Here, 7 crystals that contain nitrogen are listed with their density, bulk modulus and elastic constant C33. Each value was computed with PBEsol in Quantum ESPRESSO.

| crystal | density (g/cm³) | bulk modulus (GPa) | C33 (GPa) |
|---|---|---|---|
| Ti2N2O (I4/mmm) | 3.3 | 180.14 | 256.3 |
| Ca2BrN (R-3m) | 3.7 | 60.93 | 108.1 |
| LiFeN (P6_3mc) | 4.1 | 103.15 | 99.7 |
| TiN (NiAs type) | 5.5 | 296.13 | 656.4 |
| YGa2InN4 (P-42m) | 6.0 | 148.14 | 209.4 |
| NbN (I4_1md) | 8.3 | 338.89 | 654.2 |
| VW2N3 (R32) | 13.4 | 397.53 | 859.5 |

Of all crystals in the table, VW2N3 has the highest elastic constant C33, at 859.5 GPa. LiFeN has the lowest elastic constant C33, at 99.7 GPa. When the bulk modulus is higher, the elastic constant C33 is usually higher too. Comparing LiFeN and Ca2BrN shows an exception. The bulk modulus is higher for LiFeN (103.15 GPa) than for Ca2BrN (60.93 GPa). The elastic constant C33, however, is lower for LiFeN (99.7 GPa) than for Ca2BrN (108.1 GPa).